I calculated the surface energy and mean nearest-neighbour distance of 9 films that contain titanium with SevenNet-0. The program used was SevenNet. The results are collected in the table.

```json
[
  {"crystal": "TiNbCN(11-20)", "crystal structure": "R3m", "film": "4.6 Å", "surface energy (J/m²)": 2.61, "mean nearest-neighbour distance (Å)": 2.0979},
  {"crystal": "TiSi(110)", "crystal structure": "rock salt", "film": "5.4 Å", "surface energy (J/m²)": 1.76, "mean nearest-neighbour distance (Å)": 2.5151},
  {"crystal": "ZrTiN2(010)", "crystal structure": "Pmmn", "film": "8.8 Å", "surface energy (J/m²)": 1.18, "mean nearest-neighbour distance (Å)": 2.1137},
  {"crystal": "ZrTiSi4(010)", "crystal structure": "Amm2", "film": "7.1 Å", "surface energy (J/m²)": 1.60, "mean nearest-neighbour distance (Å)": 2.5348},
  {"crystal": "HfTiNbN3(11-20)", "crystal structure": "P3m1", "film": "6.2 Å", "surface energy (J/m²)": 2.06, "mean nearest-neighbour distance (Å)": 2.0576},
  {"crystal": "TiAg2Au(110)", "crystal structure": "P4/mmm", "film": "9.5 Å", "surface energy (J/m²)": 0.63, "mean nearest-neighbour distance (Å)": 2.7746},
  {"crystal": "TiGaNi(10-10)", "crystal structure": "P-62m", "film": "11.6 Å", "surface energy (J/m²)": 1.73, "mean nearest-neighbour distance (Å)": 2.4723},
  {"crystal": "Ti2Al3Cu(010)", "crystal structure": "Cm", "film": "5.8 Å", "surface energy (J/m²)": 1.56, "mean nearest-neighbour distance (Å)": 2.5740},
  {"crystal": "TiC(001)", "crystal structure": "rock salt", "film": "8.6 Å", "surface energy (J/m²)": 1.91, "mean nearest-neighbour distance (Å)": 2.1014}
]
```

The columns for surface energy and mean nearest-neighbour distance show a trend. The mean nearest-neighbour distance mostly decreases as the surface energy increases. One exception can be seen when TiSi(110) is compared with ZrTiN2(010). TiSi(110) has the higher surface energy, 1.76 J/m² against 1.18 J/m². But its mean nearest-neighbour distance is larger, 2.5151 Å against 2.1137 Å. TiAg2Au(110) has a mean nearest-neighbour distance of 2.7746 Å. This is the largest mean nearest-neighbour distance in the table. HfTiNbN3(11-20) has the smallest mean nearest-neighbour distance, at 2.0576 Å.